Table of calculated effective hole masses: crystals of three elements

Calculations with WC in ABINIT 10.8.3 were carried out for 13 crystals of three elements. The resulting effective hole masses are summarized in the table. The crystal structures had previously been relaxed with PBEsol. No calculation is required for the mean atomic mass, which is determined by the formula.

```
crystal,structure,hole mass (mₑ),mean atomic mass (u)
AlBP2,P3m1,0.41,24.93
Mg3AsH3,Pm-3m,0.66,21.55
ZnCdSe2,P-4m2,0.16,83.93
LiPbBr3,cubic perovskite,0.12,90.77
CdZnS2,P-4m2,0.31,60.48
MgSiN2,I-42d,1.43,20.10
Mg3SbH3,Pm-3m,0.57,28.24
Al4AsP3,P3m1,0.36,34.47
ZnCdTe2,P-4m2,0.15,108.25
BaLiAs,P-6m2,0.13,73.06
CsPbBr3,cubic perovskite,0.13,115.96
Zr2SN2,P-3m1,0.42,48.50
Mg3PH3,Pm-3m,0.71,15.27
```

The largest effective hole mass in the table is found for MgSiN2 (1.43 mₑ), and the smallest effective hole mass for LiPbBr3 (0.12 mₑ). An inverse relation between mean atomic mass and effective hole mass is seen: the crystals with a higher mean atomic mass mostly show a smaller effective hole mass. The tendency does not hold for ZnCdTe2 and BaLiAs. With a mean atomic mass of 108.25 u, ZnCdTe2 exceeds BaLiAs (73.06 u), but its effective hole mass, 0.15 mₑ, is larger than that of BaLiAs, 0.13 mₑ. Averaged over the 4 crystals that contain magnesium, the effective hole mass is 0.84 mₑ. For the other crystals, the average is 0.24 mₑ.